### Crystals that contain nitrogen: calculated Young's modulus and elastic constant C13

The values of Young's modulus and elastic constant C13 below were calculated, not measured. They cover 9 crystals that contain nitrogen and were obtained with PET-MAD-S 1.6 in UPET 0.3.1.

```
crystal             Young's modulus (GPa)  C13 (GPa)
ZrTaNb2N4 (P-6m2)                   429.2       89.5
NbW2CN2 (P-6m2)                     421.9      164.5
TaNbCN (P321)                       395.8      136.7
Zr2HfCN2 (I4/mmm)                   365.6       69.1
CaBe2N2 (P-3m1)                     330.5       71.9
YNbSeN2 (P-6m2)                     135.4       90.2
YGaIn2N4 (P3m1)                     132.2       96.5
Ga5In3As4N4 (P3m1)                   93.4       65.4
Hf3Ge3N8 (R3)                        67.7      134.1
```

ZrTaNb2N4 has the highest Young's modulus in the table, at 429.2 GPa. Hf3Ge3N8 has the lowest, at 67.7 GPa. No clear pattern links the Young's modulus to the elastic constant C13 in this set.